## The density and formation energy of crystals that contain cadmium

Here the calculated density and formation energy are shown for 14 crystals that contain cadmium. The values come from PBEsol calculations carried out in VASP. Calculations of this kind do not show whether all of these crystals can be made, and some of them exist only on paper.

```
crystal,structure,density (g/cm³),formation energy (eV/atom)
Cd2HgTe2Se,Imm2,6.497,-0.3272
Cd2GeSnAs4,P1,5.544,-0.0138
Cd3Hg4Se3S4,R3m,6.693,-0.3507
CdGeB4,Pmmm,6.008,0.5157
CdHgTeS,Pmm2,6.637,-0.2921
Ga2CdSnO6,P-6m2,6.096,-1.2673
ZnCdHg2S4,Pm,6.215,-0.4272
Cd3As2,Pn-3m,6.348,0.1182
MgCd7Te2Se2S4,Pm,5.092,-0.5996
K4CdP2,R-3m,2.234,-0.3315
AlCd2AgO4,P2/m,7.399,-1.3408
MgCd2HgTe4,Cm,5.843,-0.4246
ScGaCdC2,P-4m2,5.373,0.8565
Ga2CdSe4,I-4,5.330,-0.5868
```

At 0.8565 eV/atom, the formation energy of ScGaCdC2 is the highest in this set, while AlCd2AgO4 has the lowest formation energy, -1.3408 eV/atom. For these crystals, the density does not follow the formation energy in any clear way. A similar formation energy does not mean a similar density here. The formation energy is -0.3272 eV/atom for Cd2HgTe2Se and -0.3315 eV/atom for K4CdP2, while the density is 6.497 g/cm³ and 2.234 g/cm³.